### Density of states near the Fermi level and Fermi velocity of crystals that contain copper

The data set contains 14 crystals that contain copper. For each, the density of states near the Fermi level and Fermi velocity were calculated with PW91, using GPAW. Prior to these calculations, all structures had been relaxed using PBEsol.

| crystal | structure | DOS within 0.2 eV of the Fermi level (states/eV per atom) | mean Fermi velocity (×10⁵ m/s) |
|---|---|---|---|
| MgZn2Cu | Heusler | 0.233 | 12.4 |
| MgCuBi | half-Heusler | 0.191 | 7.7 |
| Ga2CoCu | Heusler | 0.513 | 5.8 |
| In2CoCu | Heusler | 0.582 | 5.5 |
| CuBiSe2 | R3m | 0.419 | 4.2 |
| CaCuTeO | Pmmm | 0.414 | 4.1 |
| Ti2CuAu | P4mm | 0.555 | 3.9 |
| AlCoCu2 | P4mm | 0.490 | 3.8 |
| CrCuTeSe | P3m1 | 0.229 | 3.3 |
| AlNiCuIr | P4mm | 0.656 | 3.2 |
| ZrCu | CsCl type | 1.315 | 3.1 |
| TiCuO2 | R-3m | 0.570 | 3.0 |
| Co2NiCu | Pmm2 | 1.008 | 2.7 |
| CoCuAg2 | Heusler | 1.474 | 2.0 |

CoCuAg2 shows the highest density of states near the Fermi level in the set, 1.474 states/eV per atom, while MgCuBi shows the lowest, 0.191 states/eV per atom. In general, a higher density of states near the Fermi level is accompanied by a lower Fermi velocity, with some exceptions. One case that departs from this is Ga2CoCu, whose density of states near the Fermi level of 0.513 states/eV per atom exceeds the 0.229 states/eV per atom of CrCuTeSe, while its Fermi velocity of 5.8 ×10⁵ m/s is higher than the 3.3 ×10⁵ m/s of CrCuTeSe. A similar density of states near the Fermi level does not imply a similar Fermi velocity: MgZn2Cu (0.233 states/eV per atom, 12.4 ×10⁵ m/s) and CrCuTeSe (0.229 states/eV per atom, 3.3 ×10⁵ m/s) are an example.